The table holds calculated minimum direct gaps of 10 crystals of three elements. Method: PBE+D3(BJ). Program: CP2K. These calculations start from structures relaxed with another method, r2SCAN. No calculation is needed for the mean atomic mass. The formula gives it.

| crystal | minimum direct gap (eV) | mean atomic mass (u) |
|---|---|---|
| Mg2Ge3O8 (C2/m) | 3.55 | 30 |
| CsCu2Br3 (Cmcm) | 1.47 | 83 |
| RbAgSe (half-Heusler) | 0.43 | 91 |
| Ag2BiO3 (Pnn2) | 0.81 | 79 |
| NaBF4 (Cmcm) | 8.58 | 18 |
| B3PN2 (Imm2) | 0.86 | 15 |
| Cd3SeS2 (P3m1) | 0.71 | 80 |
| Zn3SeS2 (P3m1) | 1.52 | 57 |
| AlGa4As5 (Imm2) | 0.73 | 68 |
| In2Ge2O7 (Fd-3m) | 1.51 | 44 |

The minimum direct gap is largest for NaBF4 (8.58 eV) and smallest for RbAgSe (0.43 eV). Crystals with a higher mean atomic mass mostly have a smaller minimum direct gap. Compare CsCu2Br3 and AlGa4As5. For CsCu2Br3, the mean atomic mass is 83 u, for AlGa4As5 it is 68 u. So the mean atomic mass of CsCu2Br3 is higher. But the minimum direct gap of CsCu2Br3, 1.47 eV, is larger than that of AlGa4As5, 0.73 eV.